# Overview of surface energy and mean nearest-neighbour distance in films with (11-20) faces that contain antimony

The table below lists the surface energy and mean nearest-neighbour distance of 13 films with (11-20) faces that contain antimony, all calculated with PET-OMat-S in UPET 0.3.1.

<table>
<tr><th>crystal</th><th>crystal structure</th><th>film</th><th>surface energy (J/m²)</th><th>mean nearest-neighbour distance (Å)</th></tr>
<tr><td>In2SbN(11-20)</td><td>R3m</td><td>3.9 Å</td><td>0.16</td><td>2.2919</td></tr>
<tr><td>GaBSb2(11-20)</td><td>P3m1</td><td>4.0 Å</td><td>0.37</td><td>2.3234</td></tr>
<tr><td>Mn2NiAuSb2(11-20)</td><td>R3m</td><td>8.6 Å</td><td>0.81</td><td>2.5326</td></tr>
<tr><td>Al3Ga2Sb2As3(11-20)</td><td>R3m</td><td>6.2 Å</td><td>0.55</td><td>2.5375</td></tr>
<tr><td>AlGa2Sb2As(11-20)</td><td>P3m1</td><td>4.3 Å</td><td>0.39</td><td>2.5395</td></tr>
<tr><td>Al2GaSb2As(11-20)</td><td>P3m1</td><td>8.6 Å</td><td>0.50</td><td>2.5695</td></tr>
<tr><td>GaIn2SbAs2(11-20)</td><td>P3m1</td><td>6.5 Å</td><td>0.38</td><td>2.6248</td></tr>
<tr><td>GaSb(11-20)</td><td>wurtzite</td><td>4.3 Å</td><td>0.36</td><td>2.6394</td></tr>
<tr><td>CrSb(11-20)</td><td>NiAs type</td><td>4.0 Å</td><td>0.73</td><td>2.6607</td></tr>
<tr><td>GaAlSb2(11-20)</td><td>R3m</td><td>13.2 Å</td><td>0.49</td><td>2.6816</td></tr>
<tr><td>Al4InSb5(11-20)</td><td>R3m</td><td>6.6 Å</td><td>0.49</td><td>2.7040</td></tr>
<tr><td>InAlSb2(11-20)</td><td>R3m</td><td>9.0 Å</td><td>0.41</td><td>2.7318</td></tr>
<tr><td>Ca2SbBr(11-20)</td><td>P-6m2</td><td>5.3 Å</td><td>0.26</td><td>3.0107</td></tr>
</table>

For these crystals, mean nearest-neighbour distance and surface energy vary largely independently of each other. Although Mn2NiAuSb2(11-20) and AlGa2Sb2As(11-20) match closely in mean nearest-neighbour distance, at 2.5326 Å and 2.5395 Å, they differ clearly in surface energy, at 0.81 J/m² and 0.39 J/m². At the upper end of the surface energy range is Mn2NiAuSb2(11-20), with 0.81 J/m². At the lower end is In2SbN(11-20), with 0.16 J/m².